# Calculated surface energy, work function and mean nearest-neighbour distance for films that contain carbon

I ran PBE calculations in the unnamed plane-wave code for 8 films that contain carbon, and the table gives their surface energy, work function and mean nearest-neighbour distance.

```
crystal          crystal structure    film  surface energy (J/m²)  work function (eV)  mean nearest-neighbour distance (Å)
Hf3CN2(110)                 I4/mmm   9.2 Å                   1.49                 2.5                                2.196
Ti4Al2CN(11-20)              P-3m1   7.6 Å                   2.33                 3.3                                2.215
TiTaAlC(11-20)              P6_3mc   6.1 Å                   2.67                 3.5                                2.232
ZrTi2C3(10-10)               P-3m1  11.0 Å                   3.80                 3.9                                2.109
Ta6SiC5(100)                  C2/m   4.9 Å                   3.24                 4.1                                2.178
Ta2C(001)                    Fd-3m   6.6 Å                   2.32                 4.1                                2.158
GeC(11-20)                    R-3m  16.3 Å                   1.30                 4.4                                1.757
Si3GeC2(100)                 I-4m2   9.8 Å                   0.96                 4.5                                1.966
```

Where the work function is larger, the mean nearest-neighbour distance is mostly smaller. An exception to this is TiTaAlC(11-20). Its work function (3.5 eV) is larger than that of Hf3CN2(110) (2.5 eV), yet its mean nearest-neighbour distance (2.232 Å) is larger than the 2.196 Å of Hf3CN2(110).